Below are 10 crystals that contain selenium. For each one the minimum direct gap and maximum zone-centre phonon frequency without LO shift were calculated with r2SCAN+D3(BJ), using the unnamed code.

```
crystal     structure  minimum direct gap (eV)  max. phonon at Γ, no LO shift (cm⁻¹)
Sb4TeSe5           Cm                      0.3                                 204.7
GaCuSe2         I-42d                      0.6                                 251.4
Zn2SiGeSe6         R3                      0.7                                 360.7
Mo4Se3S5         P3m1                      0.8                                 466.4
W2Mo2Se3S5       P3m1                      1.0                                 449.6
CuBSe2          I-42d                      1.7                                 588.0
Mg2Al2Se5       P-3m1                      1.9                                 483.2
H3SeC4         P2_1/c                      2.6                                3237.4
SeC              Pnma                      2.8                                1060.7
KLiSe          P4/nmm                      3.4                                 382.4
```

H3SeC4 has the highest maximum zone-centre phonon frequency without LO shift in the table, 3237.4 cm⁻¹. The lowest maximum zone-centre phonon frequency without LO shift belongs to Sb4TeSe5, with 204.7 cm⁻¹. There is a trend. A higher maximum zone-centre phonon frequency without LO shift tends to go with a larger minimum direct gap. The trend has exceptions. One is CuBSe2. Its maximum zone-centre phonon frequency without LO shift is 588.0 cm⁻¹, above the 382.4 cm⁻¹ of KLiSe. But its minimum direct gap, 1.7 eV, is smaller than the 3.4 eV of KLiSe.